Using ABINIT at the LDA level, we have calculated the minimum direct gaps of 10 crystals of 5 elements, and the table below sets them side by side. Before these calculations were made, the crystal structures had been relaxed with a different method, PBEsol. We should add that the mean atomic mass does not come from the calculations, since it is fixed by the chemical formula alone.

| crystal | structure | minimum direct gap (eV) | mean atomic mass (u) |
|---|---|---|---|
| KBaNbPbO6 | F-43m | 1.4 | 57.25 |
| KBe2BO3F2 | R32 | 6.0 | 17.10 |
| BaNaHfNbO6 | F-43m | 2.4 | 52.77 |
| KBe2BO3F2 | R-3c | 5.9 | 17.10 |
| Cs2LiIrC6N6 | Fm-3m | 5.5 | 38.82 |
| KBaZrNbO6 | F-43m | 2.3 | 45.66 |
| KBaHfNbO6 | F-43m | 2.4 | 54.38 |
| KBaNbSnO6 | F-43m | 3.2 | 48.40 |
| BaNaNbSnO6 | F-43m | 3.3 | 46.79 |
| BaNaZrNbO6 | F-43m | 2.3 | 44.04 |

The table suggests that the minimum direct gap generally runs against the mean atomic mass: crystals whose mean atomic mass is higher mostly have a minimum direct gap that is smaller. KBaNbSnO6 is one case that doesn't fit. Its mean atomic mass of 48.40 u is higher than the 44.04 u of BaNaZrNbO6. Its minimum direct gap of 3.2 eV is larger than the 2.3 eV of BaNaZrNbO6. Splitting the table into the 7 crystals that contain niobium and those that do not, we find mean values of the minimum direct gap of 2.5 eV and 5.8 eV respectively.